The values of transverse speed of sound and mean nearest-neighbour distance below were calculated, not measured. They cover 14 crystals that contain cadmium and were obtained with Stillinger-Weber in LAMMPS 22 Jul 2025.

```
crystal	structure	transverse speed of sound (km/s)	mean nearest-neighbour distance (Å)
HgCdTe2	Cm	1.6	2.799
Zn2CdHg3Te6	P1	1.6	2.699
Cd2HgTe2S	Imm2	1.8	2.681
Cd6TeSe3S2	P2	1.8	2.676
ZnCd4Te3Se2	Imm2	2.0	2.673
Cd4HgTe2Se3	Cm	1.9	2.663
Cd4Te2SeS	Pmm2	2.1	2.637
HgCdSe2	Cm	1.9	2.624
Cd3TeSeS	Imm2	2.2	2.619
Cd2HgTeSeS	C2	1.9	2.616
Cd4TeSeS2	Pmm2	2.4	2.587
Zn3CdTe3Se	Pmm2	2.0	2.575
Cd2HgSeS2	I-4m2	2.3	2.550
CdZnS2	Pmc2_1	2.7	2.391
```

The mean nearest-neighbour distance and the transverse speed of sound tend to move in opposite directions. Cd4Te2SeS and Cd2HgTeSeS go against the tendency. The mean nearest-neighbour distance is larger for Cd4Te2SeS, at 2.637 Å against 2.616 Å. Its transverse speed of sound is still higher, at 2.1 km/s against 1.9 km/s.

ZnCd4Te3Se2 and HgCdSe2 are another exception. ZnCd4Te3Se2 has the larger mean nearest-neighbour distance, at 2.673 Å against 2.624 Å. Yet its transverse speed of sound is higher, at 2.0 km/s against 1.9 km/s. The mean transverse speed of sound is 1.9 km/s among the 11 crystals that contain tellurium. It is 2.3 km/s among the others.